Net spin moment per atom and density of states near the Fermi level for films with (110) faces

Below are net spin moment per atom and density of states near the Fermi level for 17 films with (110) faces. The values were computed with PBEsol, using GPAW.

| crystal | crystal structure | film | net moment per atom (μB) | DOS within 0.2 eV of the Fermi level (states/eV per atom) |
|---|---|---|---|---|
| MnRh(110) | CsCl type | 16.9 Å | 2.02 | 0.93 |
| FeNi(110) | P4/mmm | 3.4 Å | 1.78 | 1.35 |
| MnFe2Pt3(110) | – | 11 Å, Mn at the surface | 1.78 | 0.82 |
| FePt(110) | – | 11 Å, Fe at the surface | 1.65 | 0.89 |
| MnAu2(110) | I4/mmm | 11.8 Å | 1.37 | 0.45 |
| Co5Cu2(110) | – | 9 Å, Cu at the surface | 1.15 | 1.06 |
| MnRh2Sn(110) | Heusler | 8.8 Å | 1.09 | 0.60 |
| FeNi5(110) | Pmmm | 4.0 Å | 1.01 | 1.40 |
| AlFe2Ni3(110) | – | 10 Å, Al at the surface | 0.99 | 0.70 |
| TiFeRh2(110) | – | 8 Å, Ti at the surface | 0.89 | 1.02 |
| KMnFeAs2(110) | Cmme | 7.3 Å | 0.74 | 0.70 |
| Ni3Pd(110) | Pmmm | 8.3 Å | 0.62 | 1.71 |
| CoCu3(110) | P4/mmm | 3.5 Å | 0.46 | 0.67 |
| FeW3(110) | Fm-3m | 6.5 Å | 0.38 | 0.99 |
| VPtSi(110) | half-Heusler | 8.2 Å | 0.31 | 0.81 |
| V2FeRu(110) | P4/mmm | 8.3 Å | 0.11 | 1.11 |
| TiAu2(110) | I4/mmm | 12.1 Å | 0.00 | 0.74 |

The net spin moment per atom of MnRh(110), 2.02 μB, is the largest in the table. That of TiAu2(110), 0.00 μB, is the smallest. The data show no clear dependence of density of states near the Fermi level on net spin moment per atom. Mean net spin moment per atom: 1.40 μB for the 5 crystals that contain manganese, 0.78 μB for the rest.